Results for point defects in crystals that contain potassium: maximum atomic spin moment and maximum gap near the Fermi level

Using CP2K at the PBE level, I obtained the maximum atomic spin moment and maximum gap near the Fermi level of 8 point defects in crystals that contain potassium, as listed below. The structures used here had already been relaxed with PBEsol.

| crystal | crystal structure | defect | max. spin moment of an atom (μB) | max. gap near the Fermi level (eV) |
|---|---|---|---|---|
| K3Sb | Fm-3m | Sb vacancy, cell of 31 atoms | 0.07 | 0.295 |
| K5CuSb2 | R-3m | 25% Pb, +1.2% biaxial strain in the (0001) plane | 0.51 | 0.222 |
| KCl | rock salt | Se-doped, cell of 32 atoms | 0.93 | 3.897 |
| K2TiF6 | P-3m1 | F interstitial, cell of 28 atoms | 0.38 | 3.662 |
| K4ZnP2 | R-3m | K vacancy (10-fold site), +1% biaxial strain in the (0001) plane, cell of 27 atoms | 0.16 | 0.982 |
| KCrAs2S7 | C2 | Te-doped, cell of 33 atoms | 3.04 | 0.589 |
| RbKAlAgF6 | F-43m | K vacancy, cell of 39 atoms | 0.19 | 3.705 |
| K3Ta2NbO9 | P4/mmm | O vacancy (site 2 of 4), cell of 29 atoms | 0.00 | 1.796 |

I looked for a connection between the maximum gap near the Fermi level and the maximum atomic spin moment but see none that is clear. The maximum gap near the Fermi level ranges from 0.222 eV for K5CuSb2 with 25% Pb up to 3.897 eV for Se-doped KCl.